Below are 12 films with (001) faces with their density of states near the Fermi level and work function. I computed every value in the unnamed plane-wave code at the r2SCAN+SOC level. The geometries were relaxed with PBE in a separate step before I ran these calculations.

| crystal | crystal structure | film | DOS within 0.2 eV of the Fermi level (states/eV per atom) | work function (eV) |
|---|---|---|---|---|
| Au2Pd(001) | – | 12 Å, Au at the surface | 0.406 | 5.2 |
| CoWP(001) | Pnma | 6.7 Å | 0.592 | 4.3 |
| HfTiN2(001) | Pmmn | 18.7 Å | 0.455 | 3.7 |
| HfN(001) | rock salt | 18.2 Å | 0.288 | 2.2 |
| W(001) | bcc | 14.3 Å | 0.661 | 4.1 |
| CuAuPd(001) | – | 12 Å, Cu at the surface | 0.361 | 4.4 |
| Cu2Sb(001) | P4/nmm | 6.1 Å | 0.347 | 4.8 |
| LiAuPd(001) | – | 12 Å, Li at the surface | 0.302 | 2.7 |
| In2Ni3Bi2(001) | C2/m | 10.5 Å | 0.485 | 3.9 |
| Ta2NbGe6(001) | C222 | 6.8 Å | 0.847 | 4.4 |
| TiW2(001) | C2/m | 9.0 Å | 0.895 | 3.3 |
| W2Mo5(001) | C2/m | 15.7 Å | 0.659 | 3.8 |

- The density of states near the Fermi level ranges from 0.288 states/eV per atom for HfN(001) up to 0.895 states/eV per atom for TiW2(001).
- Across this table, the density of states near the Fermi level shows no clear dependence on the work function.
- The 4 crystals that contain tungsten have a mean density of states near the Fermi level of 0.702 states/eV per atom, the others one of 0.436 states/eV per atom.